**Scandium-doped crystals, with calculated change in volume per atom and density of states near the Fermi level**

This entry gives change in volume per atom and density of states near the Fermi level for 9 scandium-doped crystals. The values come from PBE calculations in Quantum ESPRESSO.

| crystal | crystal structure | defect | change in volume (%) | DOS within 0.4 eV of the Fermi level (states/eV per atom) |
|---|---|---|---|---|
| YCu4Au | F-43m | Sc-doped, cell of 24 atoms | −1.790 | 0.498 |
| CaIn2 | P6_3/mmc | Sc-doped, cell of 36 atoms | −1.195 | 0.261 |
| TiCoNiSi3 | R3m | Sc-doped, −1% biaxial strain in the (0001) plane, cell of 24 atoms | 0.946 | 0.444 |
| Zr2Hf3C5 | R-3m | Sc-doped, cell of 30 atoms | 0.052 | 0.170 |
| Zr4CN3 | R-3m | Sc-doped, cell of 32 atoms | −0.274 | 0.268 |
| YB2 | P6/mmm | Sc-doped, cell of 24 atoms | −2.022 | 0.329 |
| CaLi4CdGe2 | R-3m | Sc-doped, cell of 32 atoms | −1.438 | 0.268 |
| Nb | bcc | Sc-doped, cell of 32 atoms | 0.593 | 1.414 |
| TiRu | CsCl type | Sc-doped, cell of 32 atoms | 0.746 | 0.282 |

For change in volume per atom, the top value is 0.946 %, for Sc-doped TiCoNiSi3. The bottom value is −2.022 %, for Sc-doped YB2. The density of states near the Fermi level does not follow the change in volume per atom in any clear way in these data.